## Crystals of two elements: density and mean nearest-neighbour distance

Calculated with PET-OMat-S in UPET 0.3.1, the density and mean nearest-neighbour distance of 15 crystals of two elements are collected in the table below. The column of mean atomic mass needs no calculation, since it follows from the formula.

| crystal | density (g/cm³) | mean atomic mass (u) | mean nearest-neighbour distance (Å) |
|---|---|---|---|
| HgPt (P4/mmm) | 18.093 | 197.84 | 2.9093 |
| CuPt2 (I4/mcm) | 17.151 | 151.24 | 2.5136 |
| PdPt (P4/nmm) | 16.234 | 150.75 | 2.7881 |
| CuIr (Cmmm) | 15.501 | 127.88 | 2.6008 |
| Li2Pt3 (R-3m) | 13.934 | 119.82 | 2.6246 |
| WSi2 (P6/mmm) | 9.426 | 80.00 | 2.5346 |
| InP (NiAs type) | 5.592 | 72.90 | 2.7884 |
| TiNb (P3m1) | 6.467 | 70.39 | 2.8866 |
| FeGe (P6_3/mmc) | 6.012 | 64.24 | 2.3672 |
| TiAs (P6_3/mmc) | 5.840 | 61.39 | 2.5671 |
| CaGa2 (cubic Laves) | 4.673 | 59.84 | 2.9880 |
| Mn2Fe (P-3m1) | 8.231 | 55.24 | 2.5025 |
| TiNi (Cmcm) | 6.444 | 53.28 | 2.5452 |
| MoP2 (Cmc2_1) | 5.914 | 52.63 | 2.2842 |
| NbAl5 (P6_322) | 3.866 | 37.97 | 2.8170 |

Of all entries, HgPt shows the highest density and NbAl5 the lowest, with 18.093 g/cm³ and 3.866 g/cm³ respectively. Where the mean atomic mass is higher, the density is usually higher too. With a mean atomic mass of 72.90 u, InP exceeds Mn2Fe (55.24 u) in this respect, yet the density of InP, 5.592 g/cm³, is lower than that of Mn2Fe, 8.231 g/cm³. Although its atoms are heavier, InP is the less dense of the two because they take up more room, with a volume per atom of 21.646 Å³ against 11.144 Å³ for Mn2Fe. Likewise, TiAs has a higher mean atomic mass than TiNi (61.39 u and 53.28 u, respectively), but the density of TiAs is lower, at 5.840 g/cm³ against 6.444 g/cm³. The lower density of TiAs comes from its volume per atom of 17.456 Å³, compared with 13.729 Å³ for TiNi. This outweighs the greater mass of its atoms. Of the entries, 4 contain platinum, and their mean density is 16.353 g/cm³, compared with 7.088 g/cm³ for the remaining crystals.